**The mean nearest-neighbour distance and band gap of crystals that contain oxygen from calculation**

For 16 crystals that contain oxygen, the mean nearest-neighbour distance and band gap were computed at the PBEsol level with GPAW. The values are given in the table. Unlike the other columns, the mean atomic mass was derived from the formula rather than calculated.

| crystal | structure | mean nearest-neighbour distance (Å) | band gap (eV) | mean atomic mass (u) |
|---|---|---|---|---|
| Ba2RuPbO6 | P4/mmm | 2.1887 | 0.0 | 67.9 |
| AlTlCO | P6_3mc | 2.0034 | 0.0 | 64.8 |
| In6IrSi2O8 | Fm-3m | 1.9737 | 0.0 | 62.7 |
| NbSeO | Cmmm | 2.2144 | 0.0 | 62.6 |
| Ba2CaIrO6 | Fm-3m | 2.1586 | 0.0 | 60.3 |
| LaCuO3 | cubic perovskite | 2.0741 | 0.0 | 50.1 |
| Cu2O | antifluorite | 2.1998 | 0.0 | 47.7 |
| Mg2Ge3Sn3O8 | Pm | 2.0157 | 0.8 | 46.9 |
| ZrSnO4 | P-4m2 | 2.0387 | 1.9 | 45.7 |
| WMo2TeO12 | Cm | 1.8064 | 0.8 | 43.5 |
| SrCo2O3 | Cmmm | 1.9710 | 0.0 | 42.2 |
| YSc2InO6 | R32 | 2.0665 | 2.2 | 39.0 |
| Ti3WO8 | Cmmm | 1.9473 | 0.0 | 38.0 |
| SnSiO4 | I4_1/a | 1.7408 | 2.1 | 35.1 |
| CaZrCo2O6 | P4/mmm | 1.9711 | 0.0 | 34.5 |
| SnC3O8 | Cmmm | 1.5660 | 0.0 | 23.6 |

- The mean nearest-neighbour distance ranged from 1.5660 Å for SnC3O8 to 2.2144 Å for NbSeO.
- In general, a larger mean nearest-neighbour distance went together with a higher mean atomic mass, although not in every case.
- Against this tendency, the mean nearest-neighbour distance of Cu2O (2.1998 Å) exceeded that of AlTlCO (2.0034 Å), while the mean atomic mass of Cu2O, at 47.7 u, was lower than that of AlTlCO, at 64.8 u.
- A close match in mean nearest-neighbour distance between In6IrSi2O8 (1.9737 Å) and SrCo2O3 (1.9710 Å) was not reflected in the mean atomic mass, which was 62.7 u and 42.2 u, respectively.